**Calculated band gap and net spin moment per atom for crystals of space group R3**

I ran HSEsol calculations in the unnamed plane-wave code for 9 crystals of space group R3. The table gives their band gap and net spin moment per atom. The crystal structures had been relaxed beforehand with PBEsol, a different method from the one used here.

```
crystal    band gap (eV)  net moment per atom (μB)
ScFeBi2O6           3.43                      0.50
MnAlBi2O6           0.00                      0.40
TiMn3O6             1.54                      0.30
Ni3TeO6             2.31                      0.20
TiV3O6              0.00                      0.10
ScTiAl2O6           0.00                      0.10
InNi2PO6            3.38                      0.00
InNi2SbO6           2.49                      0.00
InNi2AsO6           2.52                      0.00
```

Only one element changes along InNi2PO6 3.38 eV, InNi2AsO6 2.52 eV, InNi2SbO6 2.49 eV, going down a group. The band gap falls at each step. I see no clear relation between band gap and net spin moment per atom in this table. With 3.43 eV and 3.38 eV, ScFeBi2O6 and InNi2PO6 are close in band gap. In net spin moment per atom they are not, at 0.50 μB against 0.00 μB.